# Surface energy and electron affinity of films with (010) faces

The table below lists the surface energy and electron affinity of 13 films with (010) faces, as calculated with PBE in the unnamed plane-wave code.

```
crystal,crystal structure,film,surface energy (J/m²),electron affinity (eV)
Cs6InAs3(010),P2_1/m,12.9 Å,0.12,1.6
Lu2YN3(010),Immm,9.6 Å,1.08,3.0
LaInCu2O4(010),C2/m,3.6 Å,0.50,3.3
Ca2PbO4(010),Pbam,5.0 Å,1.02,3.3
ScAlIn2N4(010),Cm,3.4 Å,1.15,3.3
ZnCd3Se2S2(010),Cm,4.2 Å,0.23,3.8
TiZnO3(010),Pna2_1,7.6 Å,0.92,4.1
Al2Ga2AsP3(010),Cm,7.9 Å,0.76,4.2
ScAl2InO6(010),P2_1/c,10.3 Å,0.77,4.3
MgZn2O3(010),Imm2,19.6 Å,0.90,4.6
SiGeN2O(010),Cm,9.0 Å,1.75,4.7
AlGaInBSb4(010),Cm,6.4 Å,0.33,4.8
TiO2(010),Pbca,13.9 Å,0.82,5.5
```

No clear relation between the surface energy and the electron affinity appears in this table. Those 3 crystals in the table that contain nitrogen average 1.33 J/m² in surface energy, while the others average 0.64 J/m².